## Static permittivity and effective electron mass in crystals of three elements

What follows is a table of 9 crystals of three elements. For each, the static permittivity and effective electron mass come from calculations with PBE, carried out in VASP.

```
crystal               static relative permittivity  electron mass (mₑ)
HfSiO4 (P-42_1m)                              35.7                1.61
BaMgSe2 (R-3m)                                18.2                0.43
AlCuS2 (I-42d)                                 8.7                0.21
ZrHf3O8 (P-43m)                               37.8                1.04
Si5GeN8 (R-3m)                                13.6                0.34
NaLiS (half-Heusler)                           8.3                0.33
SrHBr (P4/nmm)                                10.2                0.56
CaZnSe2 (P3m1)                                 9.9                0.14
Al2Ga3N5 (I-4m2)                               9.9                0.21
```

As a rule of thumb, the static permittivity follows the effective electron mass here. A crystal whose effective electron mass is larger mostly has a static permittivity that is higher. One exception is NaLiS. Its effective electron mass of 0.33 mₑ is larger than the 0.14 mₑ of CaZnSe2, but its static permittivity, at 8.3, is lower than that of CaZnSe2, at 9.9. Of all the crystals in the table, HfSiO4 has the largest effective electron mass, at 1.61 mₑ, and CaZnSe2 has the smallest, at 0.14 mₑ.